The rows hold 9 crystals that contain niobium. Their transverse speed of sound, shear modulus and formation energy are calculated values, obtained with MACE-MPA-0 in MACE.

| crystal | structure | transverse speed of sound (km/s) | shear modulus (GPa) | formation energy (eV/atom) |
|---|---|---|---|---|
| Ta4NbMo | C2/m | 1.85 | 48.8 | -0.06 |
| NbCoRuMo | Pmmm | 2.52 | 63.0 | -0.01 |
| BaNbSbO6 | P312 | 2.67 | 35.6 | -2.48 |
| TiNb3Al12 | Im-3m | 3.26 | 45.5 | -0.30 |
| Ba2HfNbO6 | R-3m | 3.36 | 82.2 | -3.21 |
| ScNb2AlO8 | Cm | 3.83 | 58.8 | -3.05 |
| TaNbN2 | Amm2 | 3.91 | 176.7 | -1.09 |
| YNbSi2O8 | I-4m2 | 4.11 | 74.2 | -3.00 |
| HfTa2NbC4 | R3m | 4.14 | 210.3 | -0.74 |

HfTa2NbC4 has the highest transverse speed of sound in the table, 4.14 km/s. Ta4NbMo has the lowest transverse speed of sound, 1.85 km/s. Where the shear modulus is higher, the transverse speed of sound is mostly higher too. One exception is Ta4NbMo. Its shear modulus is higher than that of BaNbSbO6, 48.8 GPa against 35.6 GPa. Yet its transverse speed of sound is lower, 1.85 km/s against 2.67 km/s. Whether each of these crystals can be made is not shown by such calculations. Some are purely hypothetical.